The following 13 sulfur vacancies are listed with their maximum shift of a host atom, outward shift of the neighbours and defect formation energy, as calculated with r2SCAN+D3(BJ) in the program VASP 6.6.1.

```
crystal    crystal structure                                               defect  max. shift of a host atom (Å)  mean outward shift of neighbours (Å)  defect formation energy (eV)
W4SeS7                    Cm            S vacancy (site 3 of 7), cell of 23 atoms                          0.049                                   0.0                           3.6
ReWMo2S8                Pmm2  S vacancy (next to 1 Mo and 2 Re), cell of 23 atoms                          0.149                                   0.0                           1.6
VWS4                   P-6m2            S vacancy (next to 3 W), cell of 23 atoms                          0.047                                   0.0                           3.5
TaWSe2S2                P3m1            S vacancy (next to 3 W), cell of 23 atoms                          0.037                                   0.0                           4.0
WMoS4                   Pmma   S vacancy (next to 1 Mo and 2 W), cell of 23 atoms                          0.045                                   0.0                           3.5
Mo2SeS3                 Pmm2            S vacancy (site 2 of 3), cell of 23 atoms                          0.049                                   0.0                           3.3
NbMoSe2S2               P3m1           S vacancy (next to 3 Mo), cell of 23 atoms                          0.083                                   0.0                           3.7
NbW2MoS8                P3m1            S vacancy (site 5 of 8), cell of 35 atoms                          0.104                                   0.0                           3.4
ReMo3S8                 Pmm2            S vacancy (site 4 of 4), cell of 23 atoms                          0.165                                   0.1                           2.0
PtSnSe2S2               P3m1           S vacancy (next to 3 Pt), cell of 23 atoms                          0.091                                   0.1                           2.3
ZrHfSeS3                P3m1            S vacancy (site 1 of 3), cell of 23 atoms                          0.080                                   0.1                           4.7
ScTaS6                    Pm            S vacancy (site 6 of 6), cell of 31 atoms                          0.120                                   0.1                           3.3
NbWSe2S2               P-6m2                          S vacancy, cell of 23 atoms                          0.397                                   0.2                           2.8
```

Of the crystals in the table, the S vacancy in ZrHfSeS3 has the highest defect formation energy at 4.7 eV, and the S vacancy in ReWMo2S8 has the lowest, at 1.6 eV. On the whole, the crystals whose defect formation energy is higher are those whose maximum shift of a host atom is smaller. One counterexample is the S vacancy in ZrHfSeS3, whose defect formation energy of 4.7 eV is higher than that of the S vacancy in WMoS4 (3.5 eV), although its maximum shift of a host atom, 0.080 Å, is larger than the 0.045 Å of the S vacancy in WMoS4. The defects are neutral, and their energies are for atoms exchanged with the pure elements.